Below you will find densities of 8 crystals that contain phosphorus. The numbers come from PBEsol calculations run in GPAW 26.7.0. Unlike the other columns, mean atomic mass follows from the chemical formula alone.

| crystal | structure | density (g/cm³) | mean atomic mass (u) |
|---|---|---|---|
| Al4AsP3 | Cm | 2.712 | 34 |
| Na6BiP | R-3m | 3.236 | 47 |
| Sc2AsP | P4/mmm | 4.286 | 49 |
| GaIn3As2P2 | Fmm2 | 5.131 | 78 |
| LuPO4 | P6_222 | 5.464 | 45 |
| CoNiAsP | Pmm2 | 7.277 | 56 |
| TaNb2P3 | I4/mmm | 8.025 | 77 |
| Ir2P | antifluorite | 16.242 | 138 |

The highest density in the table belongs to Ir2P, at 16.242 g/cm³, and the lowest to Al4AsP3, at 2.712 g/cm³. Sorting by density mostly sorts by mean atomic mass as well: crystals with a higher density generally show a higher mean atomic mass. LuPO4 and Sc2AsP are a case where it does not hold. LuPO4 has 5.464 g/cm³ for density and Sc2AsP has 4.286 g/cm³, yet the mean atomic mass of LuPO4 is lower, at 45 u against 49 u. For Sc2AsP, the larger volume per atom (19.0 Å³, versus 13.7 Å³ for LuPO4) is what makes it less dense, even though its atoms are heavier on average. The same kind of exception shows up for CoNiAsP and GaIn3As2P2. Although CoNiAsP has the higher density of the two (7.277 g/cm³ vs. 5.131 g/cm³), its mean atomic mass of 56 u is lower than the 78 u of GaIn3As2P2. GaIn3As2P2 has the heavier atoms, but CoNiAsP is still denser. The atoms of GaIn3As2P2 each take up 25.3 Å³, while those of CoNiAsP take up 12.8 Å³.